Electron affinity, ionisation energy and mean nearest-neighbour distance of sheets that contain tellurium, as calculated

The table below lists 11 sheets that contain tellurium with their electron affinity, ionisation energy and mean nearest-neighbour distance. All of these values come from LDA calculations run in GPAW.

```
crystal                    form  electron affinity (eV)  ionisation energy (eV)  mean nearest-neighbour distance (Å)
WTeSe              single layer                    4.66                     4.8                                 2.58
WTe2               single layer                    3.71                     5.0                                 2.69
W3MoTe8            single layer                    3.79                     5.0                                 2.68
WMo3Te8            single layer                    3.89                     5.1                                 2.68
MoTe2      parallel, Te over Te                    4.04                     5.1                                 2.68
Bi2Te3                 2 layers                    4.72                     5.2                                 3.06
Cu2TeS4            single layer                    5.57                     5.7                                 2.33
Al4Te2SeS          single layer                    4.20                     5.8                                 2.44
ScSbTeSe2          single layer                    5.33                     5.8                                 2.76
Y2TeSe2            single layer                    5.07                     6.0                                 2.84
MoTeS                  2 layers                    5.19                     6.1                                 2.49
```

The ionisation energy and the electron affinity mostly go up together here. Where the ionisation energy is higher, the electron affinity is usually larger too. WMo3Te8 and WTeSe go against the trend. WMo3Te8 has the higher ionisation energy of the two (5.1 eV versus 4.8 eV), but its electron affinity of 3.89 eV is smaller than the 4.66 eV we get for WTeSe. Look also at Y2TeSe2 and Cu2TeS4. Here Y2TeSe2 has the higher ionisation energy, 6.0 eV against 5.7 eV, while its electron affinity, at 5.07 eV, is smaller than that of Cu2TeS4, which is 5.57 eV. For the 4 crystals that contain tungsten, the ionisation energy averages 5.0 eV, compared with 5.7 eV for the remaining ones. If you scan the ionisation energy column, the top value belongs to MoTeS with 6.1 eV and the bottom value to WTeSe with 4.8 eV.